Computed transverse speed of sound and bulk modulus for crystals that contain nitrogen

Listed below are 11 crystals that contain nitrogen with their transverse speed of sound and bulk modulus, each worked out in VASP 6.6.1 with PBE.

```
crystal	structure	transverse speed of sound (km/s)	bulk modulus (GPa)
Al2GaAs2N	P3m1	2.75	80.7
YAlIn2N4	Cmmm	3.64	171.9
Ta4C3N	Pm-3m	3.78	327.7
WN	NiAs type	3.81	381.4
SiGe3N4O2	P1	3.90	86.6
Sc5InN6	R32	3.91	155.3
MgGeN2	P3m1	4.08	127.8
TaN	I4_1md	4.13	337.0
Sc2AlInN4	P2/m	4.70	197.0
NaSiGeN3	Cm	4.93	159.0
Nb4C3N	Pm-3m	5.00	303.7
```

The transverse speed of sound ranges from 2.75 km/s for Al2GaAs2N up to 5.00 km/s for Nb4C3N. Knowing the transverse speed of sound of a crystal here tells you little about its bulk modulus. With transverse speed of sound values of 4.08 km/s and 4.13 km/s, MgGeN2 and TaN are hard to tell apart, but their bulk modulus of 127.8 GPa and 337.0 GPa sets them clearly apart.